**A computational survey of density and mean nearest-neighbour distance in crystals of four elements**

The following table summarizes calculated density and mean nearest-neighbour distance for 13 crystals of four elements. The calculations employed PBEsol as implemented in VASP.

```
crystal,structure,density (g/cm³),mean nearest-neighbour distance (Å)
Hg2PdPt3Te6,P-3m1,10.669,2.6633
ScFeBi2O6,R-3,7.865,2.1127
Co2Ag2Si3Ge,Pm,7.220,2.3361
HfTiNb2Si8,Imm2,5.957,2.5111
In4AsP2N,P-42m,5.459,2.3597
Sc2GeTe2Se2,R3m,5.062,2.6693
Cu3PSe2S2,C2,5.019,2.2063
AlGaP2Se8,C2,4.400,2.2630
CsRb3I2Br2,I4mm,4.296,3.6493
Mg3Zn5Se4S4,Pm,3.973,2.3855
AlGaInP3,Pc,3.853,2.3832
MgZnPI,P3m1,3.698,2.4414
CaMnB4C4,P4/m,3.192,1.7365
```

Among the crystals considered, Hg2PdPt3Te6 has the highest density (10.669 g/cm³), while CaMnB4C4 has the lowest (3.192 g/cm³). The present results reveal no clear association between mean nearest-neighbour distance and density. Although Hg2PdPt3Te6 and Sc2GeTe2Se2 have nearly the same mean nearest-neighbour distance (2.6633 Å and 2.6693 Å), their density differs clearly, at 10.669 g/cm³ and 5.062 g/cm³.